## Point defects in crystals that contain tellurium: distance to the site's neighbours and change in volume per atom

We calculate the distance to the site's neighbours and change in volume per atom of 15 point defects in crystals that contain tellurium with CHGNet 0.3.0+D3(BJ), running the chgnet package, and collect the results in this table.

| crystal | crystal structure | defect | mean distance to neighbours (Å) | change in volume (%) |
|---|---|---|---|---|
| WMoTeSe3 | P3m1 | Ta-doped, cell of 24 atoms | 2.581 | 0.2 |
| Sr2NiTeO6 | I4/m | K-doped, cell of 50 atoms | 2.786 | −0.4 |
| Bi2Sb2Te3Se3 | R3m | Zr-doped, cell of 30 atoms | 2.715 | −0.7 |
| MnAl2Te4 | I-42m | Ge-doped, cell of 28 atoms | 2.690 | −0.6 |
| Sb2TeSe2 | R3m | 14.3% Bi | 2.869 | −1.3 |
| Mo2TeSeS2 | P3m1 | Sb-doped, cell of 24 atoms | 2.792 | −0.9 |
| Bi3SbTe6 | R3m | 16.7% Sn | 3.102 | −1.1 |
| Mo3TeSe4S | Cm | P-doped, cell of 27 atoms | 2.436 | −1.0 |
| MgZn2HgTe4 | P-4m2 | Cu-doped, cell of 32 atoms | 2.557 | −1.1 |
| BaSrMgTeO6 | F-43m | 16.7% N | 2.083 | 0.6 |
| Ga2TeS | P-6m2 | 6.25% Zn, +1.5% biaxial strain in the (0001) plane | 2.576 | 0.1 |
| MoTeS | P-3m1 | 25% I, −0.8% biaxial strain in the (0001) plane | 2.721 | 0.8 |
| BiSb5Te6 | P3m1 | 20% Ge | 2.720 | −3.5 |
| Hg6TeSe3S2 | P3m1 | Br-doped, cell of 48 atoms | 2.881 | 0.8 |
| Zn2TeSe | R3m | 14.3% Bi | 2.705 | 2.0 |

The change in volume per atom and the distance to the site's neighbours show no clear relation in this table. For the 3 crystals that contain bismuth, the change in volume per atom averages −1.8 %, compared with −0.1 % for the rest.